### Calculated formation energy and band gap for crystals that contain iodine

The table holds calculated formation energy and band gap. It covers 8 crystals that contain iodine. The calculations used PBE in Quantum ESPRESSO.

```
crystal     structure  formation energy (eV/atom)  band gap (eV)
AuP2I            Pmma                      0.0825          0.000
ZnAl2P2I2          P1                     -0.3590          0.923
Li3AuI4        I4/mmm                     -0.9421          0.000
Cs2Au2IBr5       Fmm2                     -0.9798          0.673
CsPbIBr2         Pmmm                     -1.2817          2.429
Cs5ICl4        P4/mmm                     -1.8356          4.052
BaSrI2O          Ima2                     -2.2558          3.193
Ba3SrI4F4        I4mm                     -2.9374          4.194
```

In most cases a higher formation energy goes with a smaller band gap. This is a tendency, not a law. An exception: ZnAl2P2I2 has a higher formation energy than Li3AuI4 (-0.3590 eV/atom against -0.9421 eV/atom). Its band gap is larger all the same (0.923 eV against 0.000 eV).